We run VASP with PBEsol on 9 chlorine-doped crystals and report their calculated maximum gap near the Fermi level and maximum atomic spin moment in the table.

```
crystal,crystal structure,defect,max. gap near the Fermi level (eV),max. spin moment of an atom (μB)
Li3NbS4,P-43m,"Cl-doped, cell of 32 atoms",2.642,0.5
ZrHfSi2O8,I-4,"Cl-doped, cell of 24 atoms",3.893,0.5
NaLiNb2O6,R3,"Cl-doped, cell of 40 atoms",2.980,0.4
TaCu3S4,P-43m,"Cl-doped, cell of 32 atoms",1.599,0.3
TiO2,C2,"Cl-doped, cell of 24 atoms",3.256,0.3
ZrO2,P4_2/nmc,"Cl-doped, cell of 24 atoms",3.264,0.3
As2S3,–,"Cl-doped, sheet, cell of 20 atoms",0.972,0.3
BiSbO4,Cmmm,"Cl-doped, cell of 24 atoms",0.841,0.2
K3SbSe4,R3c,"Cl-doped, cell of 32 atoms",0.795,0.1
```

Where the maximum gap near the Fermi level is larger, the maximum atomic spin moment is usually larger too. An exception is Cl-doped ZrO2, whose maximum gap near the Fermi level of 3.264 eV is larger than that of Cl-doped Li3NbS4 (2.642 eV), while its maximum atomic spin moment, 0.3 μB, is smaller than that of Cl-doped Li3NbS4, 0.5 μB. The table places Cl-doped ZrHfSi2O8 at the top in maximum gap near the Fermi level, with 3.893 eV, and Cl-doped K3SbSe4 at the bottom, with 0.795 eV.